# Defect formation energy and density of states near the Fermi level for a set of point defects in crystals that contain molybdenum

For 15 point defects in crystals that contain molybdenum, the defect formation energy and density of states near the Fermi level were calculated with PBEsol, using Quantum ESPRESSO 7.5, and are collected in the table that follows.

| crystal | crystal structure | defect | defect formation energy (eV) | DOS within 0.4 eV of the Fermi level (states/eV per atom) |
|---|---|---|---|---|
| NbMo | Cmm2 | Nb vacancy (site 3 of 3), cell of 23 atoms | 3.7 | 0.80 |
| TaMoN2 | P3m1 | Mo-on-Ta antisite (site 2 of 2), cell of 32 atoms | 0.8 | 0.32 |
| ZrMoN2 | P-6m2 | N vacancy (next to 3 Mo and 2 Zr), cell of 31 atoms | 1.8 | 0.45 |
| IrMo | WC type | Ir-on-Mo antisite, cell of 36 atoms | 0.1 | 0.76 |
| Ir3Mo | Cu3Au type | O interstitial, cell of 33 atoms | 2.0 | 0.74 |
| YNbMo4 | F-43m | Y-on-Nb antisite, cell of 24 atoms | 0.3 | 0.72 |
| WMoN2 | P-6m2 | W-on-Mo antisite, cell of 32 atoms | 0.5 | 0.52 |
| TiNbMoSi6 | P2 | Mo-on-Ti antisite, cell of 36 atoms | 0.5 | 0.33 |
| Ti2NiMo | Heusler | Ti-on-Mo antisite, cell of 32 atoms | 0.9 | 0.78 |
| Al10WMo | P312 | Al vacancy (site 3 of 5), cell of 35 atoms | 2.1 | 0.28 |
| TiMoN2 | P-3m1 | Ti-on-Mo antisite, cell of 36 atoms | -1.7 | 0.40 |
| Al12Mo | Im-3 | Al vacancy, cell of 25 atoms | 1.7 | 0.42 |
| WMo3N4 | P-3m1 | C interstitial, cell of 33 atoms | 4.5 | 0.39 |
| MoN | P6_3mc | H interstitial, cell of 33 atoms | 1.9 | 0.39 |
| MoP | WC type | Mo vacancy, cell of 35 atoms | 0.9 | 0.40 |

- In this table, the density of states near the Fermi level and the defect formation energy show no clear relation to each other.
- The density of states near the Fermi level ranges from 0.28 states/eV per atom for the Al vacancy in Al10WMo to 0.80 states/eV per atom for the Nb vacancy in NbMo.
- If we separate the 6 crystals that contain nitrogen from the rest, we find a mean density of states near the Fermi level of 0.41 states/eV per atom for them and of 0.58 states/eV per atom for the others.

The energies quoted are those of neutral defects, for atoms exchanged with the pure elements.